The table below lists the density of states near the Fermi level, Fermi velocity and volume per atom of 9 crystals that contain magnesium. I calculated all values with PBEsol in the unnamed code.

```
crystal	DOS within 0.2 eV of the Fermi level (states/eV per atom)	mean Fermi velocity (×10⁵ m/s)	volume per atom (Å³)
MgNiSb (half-Heusler)	0.474	6.831	18.1
CaMg3 (Fm-3m)	0.595	6.292	25.5
Mg2AgPd (P4/mmm)	0.343	9.519	16.6
MgTi (R-3m)	0.761	2.759	18.6
ErMg (CsCl type)	3.573	0.941	27.4
TmMg3 (Cu3Au type)	2.926	1.507	25.4
MgAg3 (Cu3Au type)	0.279	12.608	17.0
Mg3Sc (Cu3Au type)	0.903	4.341	22.5
YMg3 (Fm-3m)	0.469	6.215	23.9
```

A higher density of states near the Fermi level usually goes with a lower Fermi velocity here. The tendency does not hold for MgNiSb and YMg3. The density of states near the Fermi level of MgNiSb is 0.474 states/eV per atom and that of YMg3 is 0.469 states/eV per atom, but the Fermi velocity of MgNiSb, 6.831 ×10⁵ m/s, is higher than the 6.215 ×10⁵ m/s of YMg3. I find the highest Fermi velocity for MgAg3, 12.608 ×10⁵ m/s, and the lowest for ErMg, 0.941 ×10⁵ m/s.